Band gaps of crystals of space group R3m

To get a feel for how such data can be read, we start from a table of 11 crystals of space group R3m. Their band gaps were calculated with r2SCAN in the unnamed code. The mean atomic mass in the table is not a result of the calculations. It follows directly from the chemical formula.

| crystal | band gap (eV) | mean atomic mass (u) |
|---|---|---|
| GaN | 1.17 | 41.87 |
| InGaP2 | 1.09 | 61.62 |
| InSe | 0.81 | 96.90 |
| ZrCl2 | 1.14 | 54.04 |
| C | 4.19 | 12.01 |
| MgZnTe2 | 1.87 | 86.22 |
| MgZnO2 | 2.22 | 30.42 |
| InGaZnO4 | 1.77 | 44.85 |
| GeTe | 0.64 | 100.11 |
| CsGeI3 | 1.16 | 117.25 |
| GaAlAs2 | 1.35 | 61.64 |

Reading down the column, we find that the band gap is largest for C, at 4.19 eV, and smallest for GeTe, at 0.64 eV. As a rule of thumb for this table, a higher mean atomic mass mostly comes with a smaller band gap, even if not every pair of crystals follows it. An exception can be found in MgZnTe2 and GaN. With 86.22 u, MgZnTe2 has a higher mean atomic mass than GaN with 41.87 u, yet its band gap (1.87 eV) is larger than the band gap of GaN (1.17 eV). Another case worth looking at is CsGeI3, whose mean atomic mass of 117.25 u is higher than the 61.62 u of InGaP2, while its band gap of 1.16 eV is nevertheless larger than the 1.09 eV we find for InGaP2.